Calculated shear modulus and volume per atom of crystals that contain zinc

The chgnet package calculations with CHGNet 0.3.0 gave the shear modulus and volume per atom of the 14 crystals that contain zinc in the table.

```
crystal                shear modulus (GPa)  volume per atom (Å³)
ZnAg (CsCl type)                       4.4                 16.14
LiZnAs (half-Heusler)                  6.2                 17.80
ZnCu2GeS4 (I-42m)                     10.5                 19.05
ZnAg3 (Cu3Au type)                    15.1                 17.20
ZnSiP2 (I-42d)                        15.2                 19.29
ZnCd5O6 (P31m)                        21.2                 16.18
ZnCoO2 (Cm)                           24.3                 12.36
ZnCdCo4O8 (F-43m)                     27.2                 10.44
Zn2CdO3 (Cmc2_1)                      27.3                 13.76
ZnPt3 (Cu3Au type)                    28.8                 15.22
MgZn4CdO6 (P3m1)                      29.8                 13.11
Y2ZnNiO6 (R-3)                        45.5                 11.09
ZnAl2O4 (spinel)                      68.6                  9.76
Mg3ZnO4 (Pm-3m)                       71.0                  9.78
```

Sorting by volume per atom roughly reverses the order by shear modulus, with lower shear moduli mostly among crystals of larger volume per atom. An exception: ZnSiP2 has a larger volume per atom than ZnAg (19.29 Å³ against 16.14 Å³), yet its shear modulus is higher (15.2 GPa against 4.4 GPa). A further exception is ZnPt3 compared with ZnCoO2. The volume per atom of ZnPt3 (15.22 Å³) is larger than that of ZnCoO2 (12.36 Å³), but its shear modulus (28.8 GPa) is higher than that of ZnCoO2 (24.3 GPa). Crystals that contain oxygen (8 in the table) average 39.4 GPa in shear modulus, while the others average 13.4 GPa. The highest shear modulus belongs to Mg3ZnO4, at 71.0 GPa, and the lowest shear modulus to ZnAg, at 4.4 GPa.